# Comparing elastic constant C13, elastic constant C11 and Debye temperature in crystals that contain zirconium

Here we look at 13 crystals that contain zirconium. For each one, the table gives the elastic constant C13, elastic constant C11 and Debye temperature, calculated with MACE-MPA-0 using MACE 0.3.16.

```json
[
  {"crystal": "Zr5C2N3", "structure": "R-3m", "C13 (GPa)": 153.58, "C11 (GPa)": 478.8, "elastic Debye temperature (K)": 699},
  {"crystal": "Zr2SiSnO8", "structure": "I-4m2", "C13 (GPa)": 138.86, "C11 (GPa)": 310.3, "elastic Debye temperature (K)": 509},
  {"crystal": "NaLaZr2O6", "structure": "P4/mmm", "C13 (GPa)": 105.76, "C11 (GPa)": 295.8, "elastic Debye temperature (K)": 506},
  {"crystal": "Mg2ZrTiO6", "structure": "R3", "C13 (GPa)": 75.58, "C11 (GPa)": 282.5, "elastic Debye temperature (K)": 629},
  {"crystal": "ZrCoNiSi2", "structure": "I-4m2", "C13 (GPa)": 140.67, "C11 (GPa)": 281.5, "elastic Debye temperature (K)": 530},
  {"crystal": "Ba3Zr2TiO9", "structure": "P-3m1", "C13 (GPa)": 95.65, "C11 (GPa)": 267.9, "elastic Debye temperature (K)": 517},
  {"crystal": "ZrHfGe2O8", "structure": "P-4m2", "C13 (GPa)": 130.17, "C11 (GPa)": 267.0, "elastic Debye temperature (K)": 449},
  {"crystal": "ZrCoGe2", "structure": "P4/nmm", "C13 (GPa)": 100.62, "C11 (GPa)": 219.6, "elastic Debye temperature (K)": 420},
  {"crystal": "BaZrSeO2", "structure": "P4/mmm", "C13 (GPa)": 29.78, "C11 (GPa)": 193.1, "elastic Debye temperature (K)": 362},
  {"crystal": "Li2ZrMoO6", "structure": "R3", "C13 (GPa)": 55.41, "C11 (GPa)": 171.9, "elastic Debye temperature (K)": 532},
  {"crystal": "ZrZnSi", "structure": "P-62m", "C13 (GPa)": 82.89, "C11 (GPa)": 167.6, "elastic Debye temperature (K)": 401},
  {"crystal": "SrZrPd4Si4", "structure": "P4mm", "C13 (GPa)": 102.74, "C11 (GPa)": 166.9, "elastic Debye temperature (K)": 282},
  {"crystal": "Zr3Mn3Sn2", "structure": "P-6m2", "C13 (GPa)": 40.92, "C11 (GPa)": 88.8, "elastic Debye temperature (K)": 193}
]
```

The crystal with the highest elastic constant C11 is Zr5C2N3 (478.8 GPa), and the one with the lowest elastic constant C11 is Zr3Mn3Sn2 (88.8 GPa). There is a tendency in the table: where the elastic constant C11 is higher, the Debye temperature is usually higher as well. It is a tendency, not a strict law, so some crystals may not follow it. We can see an exception when we compare NaLaZr2O6 with Li2ZrMoO6. NaLaZr2O6 has the higher elastic constant C11 (295.8 GPa against 171.9 GPa), and yet its Debye temperature of 506 K is lower than the 532 K of Li2ZrMoO6.